Calculated electron affinity, minimum direct gap and ionisation energy of films that contain nitrogen

What follows is a table of 15 films that contain nitrogen with their electron affinity, minimum direct gap and ionisation energy, each value calculated with HSE06 in VASP 6.6.1. Before these calculations, the structures were relaxed with r2SCAN.

| crystal | crystal structure | film | electron affinity (eV) | minimum direct gap (eV) | ionisation energy (eV) |
|---|---|---|---|---|---|
| In5AsP3N(010) | Imm2 | 4.1 Å | 4.13 | 1.2 | 5.37 |
| ZnMoN2(11-20) | P6_3/mmc | 7.2 Å | 3.51 | 0.7 | 4.23 |
| CdSiSbN(11-20) | P3m1 | 7.8 Å | 3.46 | 1.8 | 5.24 |
| B3P2N(100) | Imm2 | 6.0 Å | 4.25 | 2.3 | 6.10 |
| Sn3N4(0001) | P6_3/m | 8.6 Å | 5.42 | 1.0 | 6.41 |
| Sc5GaN6(010) | C2/m | 14.1 Å | 2.26 | 1.7 | 3.89 |
| YScInN3(110) | I4mm | 7.0 Å | 2.47 | 1.8 | 4.25 |
| Al5GaN6(10-10) | P31m | 9.4 Å | 2.53 | 4.1 | 6.62 |
| ScAlN2(010) | Pna2_1 | 10.3 Å | 1.67 | 3.6 | 5.30 |
| ZnGeN2(11-20) | R3m | 4.8 Å | 4.73 | 1.8 | 6.33 |
| InN(110) | zinc blende | 10.6 Å | 4.73 | 1.1 | 5.79 |
| Li5NCl2(11-20) | R-3m | 5.4 Å | 1.37 | 2.4 | 3.78 |
| Sc3AlInN5(010) | Imm2 | 9.0 Å | 2.45 | 2.1 | 4.55 |
| CaPdBN(100) | P4/nmm | 9.3 Å | 2.83 | 0.5 | 3.11 |
| In2AsN(100) | Pmn2_1 | 7.8 Å | 4.11 | 1.5 | 5.58 |

- The electron affinity ranges from 1.37 eV for Li5NCl2(11-20) up to 5.42 eV for Sn3N4(0001).
- The ionisation energy follows the electron affinity fairly well, in the sense that crystals whose electron affinity is larger mostly have a higher ionisation energy too.
- An example that does not follow the pattern is In5AsP3N(010), whose electron affinity of 4.13 eV exceeds the 2.53 eV of Al5GaN6(10-10), while the ionisation energy of In5AsP3N(010) (5.37 eV) is lower than that of Al5GaN6(10-10) (6.62 eV).